I ran HSE03 calculations in VASP on 11 crystals of space group C2/m that contain oxygen to get their band gaps. The table gives the results. I used structures relaxed with PBE as input for these calculations. The mean atomic mass is not a result of the calculations. It follows directly from the formula.

```
crystal    mean atomic mass (u)  band gap (eV)
Li2CoRhO4                 29.96            2.9
SiGeSn2O8                 38.84            2.7
FeRuBi2O6                 67.09            0.0
Mg2As2O7                  28.22            4.8
LuInO3                    67.56            3.8
SiGe3O8                   31.16            3.5
Zn2As2O7                  35.69            3.4
NbCuO3                    40.89            2.0
FeRuSb2O6                 49.64            0.0
Zn2P2O7                   27.70            5.3
TiO2                      26.62            4.0
```

Where the band gap is larger, the mean atomic mass tends to be lower, with some exceptions. An exception I find is LuInO3, whose band gap (3.8 eV) is larger than that of SiGeSn2O8 (2.7 eV) while its mean atomic mass (67.56 u) is higher than that of SiGeSn2O8 (38.84 u).